### Calculated Debye temperature and elastic constant C44: crystals of space group P3m1

The table below collects the Debye temperature and elastic constant C44 for 13 crystals of space group P3m1, computed with PET-MAD-S 1.6 in UPET.

| crystal | elastic Debye temperature (K) | C44 (GPa) |
|---|---|---|
| GaBN2 | 809 | 119.51 |
| TaV2CN2 | 759 | 192.04 |
| Ru2Mo2P3C | 528 | 157.69 |
| HfCuN2 | 396 | 32.51 |
| LaAlInN3 | 382 | 53.52 |
| BeGeAs2 | 380 | 37.38 |
| GaInP2 | 341 | 31.65 |
| GaInAsP | 300 | 28.67 |
| Ga3SbPN | 297 | 33.62 |
| Al5In3Sb8 | 238 | 19.59 |
| Al2InBi3 | 191 | 19.41 |
| CdSiSb2 | 177 | 15.12 |
| SiSn2Pb5 | 138 | 11.67 |

As a rough rule in this table, a higher Debye temperature goes along with a higher elastic constant C44, with some exceptions. Take HfCuN2 and BeGeAs2, though. The Debye temperature of HfCuN2 is higher, 396 K to 380 K, but its elastic constant C44, at 32.51 GPa, is lower than the 37.38 GPa of BeGeAs2. Nothing in the table has a Debye temperature above that of GaBN2, 809 K, or below that of SiSn2Pb5, 138 K.